Calculated values of change in volume per atom and maximum atomic spin moment for 9 point defects in crystals that contain oxygen are collected in the table. All calculations used PBE and were run in GPAW 26.7.0.

\begin{tabular}{lrrrr}
\hline
crystal & crystal structure & defect & change in volume (\%) & max. spin moment of an atom (μB) \\
\hline
Ca3SiO5 & R3m & Na-doped, cell of 27 atoms & -0.9 & 0.299 \\
CdSnO3 & R32 & In-doped, cell of 30 atoms & 0.4 & 0.102 \\
MgZn2O3 & P6\_3mc & Mn-doped, cell of 36 atoms & 0.6 & 4.248 \\
Si3GeO8 & Cmmm & 6.25\% N & 0.7 & 0.296 \\
SiGeN2O & Cm & C-doped, cell of 30 atoms & 1.1 & 0.258 \\
Al2O3 & R-3c & Zr-doped, cell of 40 atoms & 3.4 & 0.591 \\
GeO2 & P3\_221 & 16.7\% In & 5.0 & 0.140 \\
Na2TaNbO6 & C2 & 25\% Hg & 5.5 & 0.327 \\
SiO2 & C2 & 25\% Al & 9.9 & 0.162 \\
\hline
\end{tabular}

Among these crystals, the maximum atomic spin moment is largest for Mn-doped MgZn2O3 (4.248 μB) and smallest for In-doped CdSnO3 (0.102 μB). The maximum atomic spin moment and the change in volume per atom show no clear relation in this table.